## Calculated lattice parameter a and formation energy for crystals of space group Pm-3n

The lattice parameter a and formation energy of 7 crystals of space group Pm-3n, calculated at the LDA level with SIESTA, are listed in the table.

```
crystal  a (Å)  formation energy (eV/atom)
Zr3Sn     5.53                     -0.4298
Zr3Au     5.41                     -0.4148
Zr3Hg     5.46                     -0.3831
AlMo3     4.90                     -0.2505
Zr3Tl     5.54                     -0.2116
NiMo3     4.80                      0.0246
MgZr3     5.55                      0.0839
```

For the crystals considered here, lattice parameter a and formation energy vary largely independently of each other. The highest formation energy is found for MgZr3 (0.0839 eV/atom), the lowest for Zr3Sn (-0.4298 eV/atom). Similar lattice parameters a are obtained for Zr3Tl and MgZr3 (5.54 Å against 5.55 Å), whereas their formation energies are clearly distinct (-0.2116 eV/atom against 0.0839 eV/atom).